### The density of states near the Fermi level and Fermi velocity of crystals that contain carbon

We calculated the density of states near the Fermi level and Fermi velocity of 8 crystals that contain carbon with PBE, using CP2K, and collect the results here. All calculations start from structures relaxed with LDA. The column with the mean atomic mass needs no calculation, since it follows from the formula.

\begin{tabular}{lrrr}
\hline
crystal & DOS within 0.2 eV of the Fermi level (states/eV per atom) & mean atomic mass (u) & mean Fermi velocity (×10⁵ m/s) \\
\hline
HfMoCN (P3m1) & 0.34 & 75.1 & 3.634 \\
YTaC2 (R-3m) & 0.16 & 73.5 & 5.030 \\
Nb2CN (R-3m) & 0.31 & 53.0 & 7.344 \\
Fe2CO (R-3m) & 0.86 & 34.9 & 1.933 \\
Mn2CO (R-3m) & 0.37 & 34.5 & 3.720 \\
Cr2CO (R-3m) & 0.91 & 33.0 & 1.929 \\
V2CO (R-3m) & 0.50 & 32.5 & 4.173 \\
VBC (P-6m2) & 0.62 & 24.6 & 4.436 \\
\hline
\end{tabular}

The Fermi velocity spans from 1.929 ×10⁵ m/s for Cr2CO to 7.344 ×10⁵ m/s for Nb2CN. Crystals with a higher Fermi velocity mostly have a lower density of states near the Fermi level, though the trend is not strict. The trend does not hold for VBC and HfMoCN. With 4.436 ×10⁵ m/s against 3.634 ×10⁵ m/s, VBC has the higher Fermi velocity, and still its density of states near the Fermi level, at 0.62 states/eV per atom, is higher than that of HfMoCN, at 0.34 states/eV per atom.